This table covers 11 crystals that contain oxygen. It gives their minimum direct gaps, calculated with rSCAN. The program was Quantum ESPRESSO. The crystal structures were relaxed beforehand with a different method, r2SCAN. Unlike the other columns, the mean atomic mass follows from the formula.

| crystal | structure | minimum direct gap (eV) | mean atomic mass (u) |
|---|---|---|---|
| TiMnO3 | R3c | 1.955 | 30.16 |
| BaCu2O2 | I4_1/amd | 1.743 | 59.28 |
| KAgO | I4/mmm | 1.944 | 54.32 |
| TaVO5 | I4mm | 0.449 | 44.56 |
| Cs2TaNbO6 | Pmm2 | 3.006 | 63.57 |
| Ba3ZrTi2O9 | Pmm2 | 3.062 | 49.53 |
| Na4WMoO8 | F-43m | 4.979 | 35.70 |
| ZrHf2TiO8 | Cm | 3.591 | 52.01 |
| ScNbO4 | Cmmm | 2.667 | 33.64 |
| Na2TaNbO6 | R3 | 3.140 | 41.58 |
| BaSrTi2O6 | Cm | 2.795 | 41.67 |

Of all entries, Na4WMoO8 has the largest minimum direct gap: 4.979 eV. At the other end is TaVO5, with 0.449 eV. In this table the mean atomic mass and the minimum direct gap show no clear relation.